# Computed maximum zone-centre phonon frequency without LO shift, electronic permittivity, lattice parameter c and static permittivity for crystals of space group R-3c that contain oxygen

Below are calculated values for 9 crystals of space group R-3c that contain oxygen. The table gives the maximum zone-centre phonon frequency without LO shift, electronic permittivity, lattice parameter c and static permittivity, computed with r2SCAN in the unnamed plane-wave code.

\begin{tabular}{lrrrr}
\hline
crystal & max. phonon at Γ, no LO shift (cm⁻¹) & electronic relative permittivity & c (Å) & static relative permittivity \\
\hline
TeO3 & 846.8 & 4.5 & 13.079 & 12.64 \\
In2O3 & 610.9 & 4.5 & 14.562 & 12.11 \\
SrHfO3 & 825.4 & 4.1 & 14.105 & 49.85 \\
Lu2O3 & 614.8 & 4.0 & 14.850 & 14.34 \\
YAlO3 & 779.9 & 3.9 & 12.638 & 43.26 \\
ZnCO3 & 1416.8 & 3.2 & 14.959 & 9.65 \\
CdCO3 & 1403.8 & 3.1 & 16.292 & 9.77 \\
Al2O3 & 758.2 & 3.1 & 12.995 & 9.94 \\
CaCO3 & 1443.4 & 2.6 & 16.966 & 8.44 \\
\hline
\end{tabular}

At the top of the range in lattice parameter c is CaCO3, with 16.966 Å. At the bottom is YAlO3, with 12.638 Å. Crystals with a higher static permittivity mostly have a smaller lattice parameter c. Compare Lu2O3 with Al2O3. The static permittivity is 14.34 for Lu2O3 and 9.94 for Al2O3. The lattice parameter c is 14.850 Å for Lu2O3 and 12.995 Å for Al2O3, so it is larger for the crystal with the higher static permittivity. The mean lattice parameter c is 16.072 Å for the 3 crystals that contain carbon, and 13.705 Å for the others.